This table reports calculated net spin moment per atom and density of states near the Fermi level for 16 films with (111) faces. All values come from PBE calculations performed in SIESTA 5.4.2. The calculations were performed on structures that had been relaxed with PBEsol beforehand.

```json
[
  {"crystal": "Fe3Pt3Ge2(111)", "crystal structure": "–", "film": "8 Å, Pt at the surface", "net moment per atom (μB)": 0.9, "DOS within 0.2 eV of the Fermi level (states/eV per atom)": 0.641},
  {"crystal": "Fe3Ge(111)", "crystal structure": "–", "film": "8 Å, Fe at the surface", "net moment per atom (μB)": 1.7, "DOS within 0.2 eV of the Fermi level (states/eV per atom)": 0.649},
  {"crystal": "Cs2IrCl6(111)", "crystal structure": "Fm-3m", "film": "11.7 Å", "net moment per atom (μB)": 0.1, "DOS within 0.2 eV of the Fermi level (states/eV per atom)": 0.768},
  {"crystal": "Co3Au(111)", "crystal structure": "Cu3Au type", "film": "6.3 Å", "net moment per atom (μB)": 1.3, "DOS within 0.2 eV of the Fermi level (states/eV per atom)": 0.841},
  {"crystal": "MnPt3(111)", "crystal structure": "–", "film": "9 Å, Mn at the surface", "net moment per atom (μB)": 1.1, "DOS within 0.2 eV of the Fermi level (states/eV per atom)": 0.928},
  {"crystal": "Fe(111)", "crystal structure": "bcc", "film": "4.0 Å", "net moment per atom (μB)": 2.7, "DOS within 0.2 eV of the Fermi level (states/eV per atom)": 0.978},
  {"crystal": "Fe3Os3Ge2(111)", "crystal structure": "–", "film": "8 Å, Os at the surface", "net moment per atom (μB)": 0.9, "DOS within 0.2 eV of the Fermi level (states/eV per atom)": 1.043},
  {"crystal": "GaFe3(111)", "crystal structure": "Cu3Au type", "film": "6.2 Å", "net moment per atom (μB)": 1.8, "DOS within 0.2 eV of the Fermi level (states/eV per atom)": 1.071},
  {"crystal": "Fe3Ni3Ge2(111)", "crystal structure": "–", "film": "8 Å, Ni at the surface", "net moment per atom (μB)": 0.9, "DOS within 0.2 eV of the Fermi level (states/eV per atom)": 1.075},
  {"crystal": "Fe3Ni(111)", "crystal structure": "Cu3Au type", "film": "8.0 Å", "net moment per atom (μB)": 2.1, "DOS within 0.2 eV of the Fermi level (states/eV per atom)": 1.117},
  {"crystal": "Fe3Pt(111)", "crystal structure": "Cu3Au type", "film": "8.5 Å", "net moment per atom (μB)": 2.2, "DOS within 0.2 eV of the Fermi level (states/eV per atom)": 1.132},
  {"crystal": "FeNi3(111)", "crystal structure": "Cu3Au type", "film": "4.0 Å", "net moment per atom (μB)": 1.2, "DOS within 0.2 eV of the Fermi level (states/eV per atom)": 1.159},
  {"crystal": "TiCo3(111)", "crystal structure": "Cu3Au type", "film": "10.2 Å", "net moment per atom (μB)": 0.7, "DOS within 0.2 eV of the Fermi level (states/eV per atom)": 1.169},
  {"crystal": "VPt3(111)", "crystal structure": "Cu3Au type", "film": "8.9 Å", "net moment per atom (μB)": 0.2, "DOS within 0.2 eV of the Fermi level (states/eV per atom)": 1.170},
  {"crystal": "Mn3Ge(111)", "crystal structure": "Cu3Au type", "film": "6.2 Å", "net moment per atom (μB)": 1.4, "DOS within 0.2 eV of the Fermi level (states/eV per atom)": 1.255},
  {"crystal": "Co3Mo(111)", "crystal structure": "Cu3Au type", "film": "6.1 Å", "net moment per atom (μB)": 0.4, "DOS within 0.2 eV of the Fermi level (states/eV per atom)": 1.323}
]
```

Co3Mo(111) shows the highest density of states near the Fermi level in the set, 1.323 states/eV per atom, while the lowest density of states near the Fermi level, 0.641 states/eV per atom, is found for Fe3Pt3Ge2(111). For the crystals listed, net spin moment per atom and density of states near the Fermi level appear to be unrelated, at least in any clear way.